**Exercise on point defects in crystals that contain nitrogen: gap between filled and empty levels and maximum atomic spin moment**

We start from 7 point defects in crystals that contain nitrogen. For each of them the table gives the gap between filled and empty levels and maximum atomic spin moment, calculated at the TPSS level with VASP. Keep in mind that the geometries come from an r2SCAN relaxation carried out beforehand.

| crystal | crystal structure | defect | gap between filled and empty levels (eV) | max. spin moment of an atom (μB) |
|---|---|---|---|---|
| AlBN2 | R3m | Al vacancy, cell of 63 atoms | 0.9 | 0.6 |
| BN | – | Ge-doped, sheet, cell of 32 atoms | 0.7 | 0.4 |
| ZrSi5N8 | I-4 | N vacancy (next to 3 Si), cell of 27 atoms | 0.6 | 0.2 |
| Si5SnN8 | Pm | Se-doped, cell of 28 atoms | 0.1 | 0.3 |
| ScAlN2 | P4/mmm | Al vacancy, cell of 31 atoms | 0.0 | 0.1 |
| LiGe2N3 | Cmc2_1 | Sb-doped, cell of 36 atoms | 0.0 | 0.2 |
| SiGe5N8 | Pm | 20% Sb | 0.0 | 0.3 |

Crystals with a larger maximum atomic spin moment mostly have a larger gap between filled and empty levels as well, although this is a tendency rather than a strict rule. SiGe5N8 with 20% Sb and the N vacancy in ZrSi5N8 go against this. The maximum atomic spin moment is larger for SiGe5N8 with 20% Sb (0.3 μB) than for the N vacancy in ZrSi5N8 (0.2 μB), whereas the gap between filled and empty levels of SiGe5N8 with 20% Sb, 0.0 eV, is smaller than that of the N vacancy in ZrSi5N8, 0.6 eV.